**Calculated minimum direct gaps for crystals that contain indium**

Below are the calculated minimum direct gaps of 11 crystals that contain indium. The calculations used WC as implemented in FLEUR MaX-R8.1. The calculations start from structures that had previously been relaxed with r2SCAN. The mean atomic mass in the table comes from the formula of each crystal rather than from the calculations.

```
crystal	minimum direct gap (eV)	mean atomic mass (u)
ScIn5N6 (P31m)	0.6	59
InAlN2 (C2/m)	1.9	42
GaInAg2S4 (I-4)	0.6	66
NbInCS (R3m)	0.7	63
InPbAsSe (R3m)	0.6	119
Sc3InN4 (P2_1/m)	0.9	38
Sc2Ga2InN5 (R3m)	2.1	41
Sc2AlIn2N5 (C2/m)	1.6	42
AlIn4P5 (I-4m2)	0.9	64
InTlTe2 (I4/mcm)	0.6	144
Ga2In2Te3Se (Fmm2)	0.4	104
```

Of all the entries, Sc2Ga2InN5 reaches the largest minimum direct gap and Ga2In2Te3Se the smallest, with 2.1 eV and 0.4 eV respectively. As a rule, though not without exceptions, the minimum direct gap is smaller for crystals whose mean atomic mass is higher. The comparison of InAlN2 with Sc3InN4 runs against the tendency: the mean atomic mass of InAlN2 is higher (42 u against 38 u), whereas its minimum direct gap is larger (1.9 eV against 0.9 eV). Separating the table into crystals that contain nitrogen and those that do not gives mean minimum direct gaps of 1.4 eV for the 5 in the first group and 0.6 eV for the rest.